Density and maximum zone-centre phonon frequency without LO shift of crystals of three elements

Calculations with PET-OMAD-S in UPET gave the density and maximum zone-centre phonon frequency without LO shift of 6 crystals of three elements. The table below shows the results.

```
crystal	density (g/cm³)	max. phonon at Γ, no LO shift (cm⁻¹)
TlCuTe2 (I-42d)	7.1	185
Ca2AlSb (Amm2)	3.4	254
CaClF (half-Heusler)	2.7	260
PtIrSi2 (Pmn2_1)	12.8	439
TiSi3C4 (Amm2)	3.4	802
Sc3B2N5 (C2/m)	3.8	937
```

No clear link between the density and the maximum zone-centre phonon frequency without LO shift appears in these data. The lowest maximum zone-centre phonon frequency without LO shift is found for TlCuTe2, with 185 cm⁻¹. The highest is found for Sc3B2N5, with 937 cm⁻¹.